## Computed ionisation energy, electron affinity and band gap of films with (11-20) faces

We compute the ionisation energy, electron affinity and band gap of 7 films with (11-20) faces with PBEsol, using Quantum ESPRESSO 7.5, and collect the results in the table.

```
crystal            crystal structure                    film  ionisation energy (eV)  electron affinity (eV)  band gap (eV)
Zn5Te4Se(11-20)                  R3m                   4.2 Å                     5.4                    3.04          2.401
CaPbTe2(11-20)                     –  9 Å, Te at the surface                     4.7                    3.32          1.394
ZnCdAsI(11-20)                   R3m                   8.9 Å                     5.2                    3.90          1.341
ScAlIn2N4(11-20)                   –  7 Å, Al at the surface                     5.6                    4.21          1.419
BiSb(11-20)                      R3m                  13.3 Å                     4.4                    4.27          0.173
AlGaIn3As5(11-20)                R3m                   6.3 Å                     5.0                    4.70          0.352
Al2Ga3P5(11-20)                  R3m                   5.8 Å                     5.5                    5.17          0.354
```

The table places Zn5Te4Se(11-20) at the top in band gap, with 2.401 eV, and BiSb(11-20) at the bottom, with 0.173 eV. Crystals with a larger band gap mostly have a smaller electron affinity. One exception involves Al2Ga3P5(11-20) and BiSb(11-20). The band gap of Al2Ga3P5(11-20) is larger (0.354 eV against 0.173 eV), but its electron affinity is larger (5.17 eV against 4.27 eV). Despite a similar band gap, 1.394 eV for CaPbTe2(11-20) and 1.419 eV for ScAlIn2N4(11-20), the two differ clearly in the electron affinity: 3.32 eV against 4.21 eV.